# Worked example with crystals that contain carbon and their Drude plasma energies

For this exercise we took 9 crystals that contain carbon and calculated their Drude plasma energies with PBEsol, using VASP 6.6.1. The results are in the table. The mean atomic mass in the table was not a result of the calculations. It followed directly from the chemical formula.

```
crystal  structure  mean atomic mass (u)  Drude plasma energy (eV)
Ti2C     CdI2 type                    36                     3.366
TaVWC2         R3m                    88                     5.576
Zr2HfC3      P-3m1                    66                     3.263
ReC2      P6_3/mmc                    70                     7.160
Ti2NbC3       Immm                    37                     5.250
ZrTiCN         R3m                    41                     6.071
HfSiCN         R3m                    58                     5.621
Hf2VC3        Immm                    74                     4.402
VW2CN2        P3m1                    76                     4.277
```

We looked for a trend between the Drude plasma energy and the mean atomic mass and did not find one in this table.

Whether all of these crystals can be made was not something these calculations revealed. Some of them are found only on paper.